The table lists effective hole mass, minimum direct gap, formation energy and effective electron mass for 10 crystals of space group Cm. All values were obtained from PBEsol calculations in VASP 6.6.1.

| crystal | hole mass (mₑ) | minimum direct gap (eV) | formation energy (eV/atom) | electron mass (mₑ) |
|---|---|---|---|---|
| ScAlGa2In2N6 | 1.2 | 1.42 | -0.7093 | 0.2 |
| Al3In3As2P4 | 0.3 | 1.34 | -0.3397 | 0.1 |
| YAl3Ga2N6 | 1.5 | 2.64 | -1.1242 | 0.2 |
| Y2Sc2GaN5 | 0.6 | 1.08 | -1.5160 | 0.3 |
| YScAlN3 | 0.4 | 0.60 | -1.6120 | 0.2 |
| Si5GeC6 | 0.5 | 1.51 | -0.1605 | 0.3 |
| ScAl2N3 | 0.7 | 3.02 | -1.5514 | 0.8 |
| Sc4In3N7 | 0.5 | 1.71 | -1.0866 | 0.7 |
| Zn4Te3S | 0.2 | 0.63 | -0.4606 | 0.1 |
| CaMg2CdO4 | 2.5 | 1.93 | -2.2749 | 0.3 |

We find the smallest effective hole mass for Zn4Te3S, 0.2 mₑ, and the largest for CaMg2CdO4, 2.5 mₑ. In general, minimum direct gap and effective hole mass rise together in this set. An exception is ScAl2N3, whose minimum direct gap of 3.02 eV exceeds that of CaMg2CdO4 (1.93 eV), yet whose effective hole mass (0.7 mₑ) is smaller than that of CaMg2CdO4 (2.5 mₑ).